**Calculated volume per atom, minimum optical phonon frequency and maximum zone-centre phonon frequency without LO shift for crystals that contain lead**

Each row below is one of 8 crystals that contain lead, with its volume per atom, minimum optical phonon frequency and maximum zone-centre phonon frequency without LO shift as calculated by GPAW using PBE.

```json
[
  {"crystal": "CdPbTe2 (I4/mcm)", "volume per atom (Å³)": 30.6, "min. optical phonon at Γ (cm⁻¹)": -39.07, "max. phonon at Γ, no LO shift (cm⁻¹)": 150},
  {"crystal": "LaIrPb3 (I4mm)", "volume per atom (Å³)": 28.4, "min. optical phonon at Γ (cm⁻¹)": 42.01, "max. phonon at Γ, no LO shift (cm⁻¹)": 168},
  {"crystal": "Ga2Pb (cubic Laves)", "volume per atom (Å³)": 23.4, "min. optical phonon at Γ (cm⁻¹)": 42.17, "max. phonon at Γ, no LO shift (cm⁻¹)": 183},
  {"crystal": "SnPb2SeS2 (P3m1)", "volume per atom (Å³)": 27.3, "min. optical phonon at Γ (cm⁻¹)": 23.74, "max. phonon at Γ, no LO shift (cm⁻¹)": 220},
  {"crystal": "BaPbPI (Pmm2)", "volume per atom (Å³)": 48.9, "min. optical phonon at Γ (cm⁻¹)": -26.97, "max. phonon at Γ, no LO shift (cm⁻¹)": 249},
  {"crystal": "Li2MgPb (Heusler)", "volume per atom (Å³)": 19.9, "min. optical phonon at Γ (cm⁻¹)": 125.12, "max. phonon at Γ, no LO shift (cm⁻¹)": 307},
  {"crystal": "Li3Pb (Fm-3m)", "volume per atom (Å³)": 18.8, "min. optical phonon at Γ (cm⁻¹)": 191.10, "max. phonon at Γ, no LO shift (cm⁻¹)": 330},
  {"crystal": "Si2PbC3 (Imm2)", "volume per atom (Å³)": 12.7, "min. optical phonon at Γ (cm⁻¹)": 153.58, "max. phonon at Γ, no LO shift (cm⁻¹)": 824}
]
```

The volume per atom spans from 12.7 Å³ for Si2PbC3 up to 48.9 Å³ for BaPbPI. As a rule of thumb for this set, the larger the volume per atom, the lower the minimum optical phonon frequency, with some exceptions. An example that goes the other way: the volume per atom of LaIrPb3 (28.4 Å³) is larger than that of SnPb2SeS2 (27.3 Å³), and still LaIrPb3 has a higher minimum optical phonon frequency, 42.01 cm⁻¹ compared with 23.74 cm⁻¹. Some entries in the phonon table may be negative. These are imaginary frequencies, and their presence means that the structure is not stable in this form.